I ran LDA calculations in Quantum ESPRESSO for 10 crystals of space group R3c, and the table gives their minimum direct gaps. Before these calculations, I relaxed the crystal structures with PBE. The mean atomic mass in the table is not a result of the calculations. It follows from the formula of each crystal.

```
crystal  minimum direct gap (eV)  mean atomic mass (u)
HfZnO3                     3.317                  58.4
ZnSnO3                     0.995                  46.4
ScInO3                     2.581                  41.6
TiRuO3                     0.376                  39.4
AlInO3                     2.209                  38.0
ZnGeO3                     1.302                  37.2
ScGaO3                     3.525                  32.5
LiNbO3                     3.516                  29.6
ScAlO3                     4.695                  24.0
MgSiO3                     5.130                  20.1
```

In this set, MgSiO3 has the largest minimum direct gap and TiRuO3 the smallest minimum direct gap, with values of 5.130 eV and 0.376 eV. Where the mean atomic mass is higher, the minimum direct gap is mostly smaller. Against this trend, HfZnO3 has a minimum direct gap of 3.317 eV, which is larger than the 0.376 eV of TiRuO3, although its mean atomic mass of 58.4 u is higher than the 39.4 u of TiRuO3. Along ScAlO3 4.695 eV, ScGaO3 3.525 eV, ScInO3 2.581 eV, where one element moves down its group, the minimum direct gap falls step by step.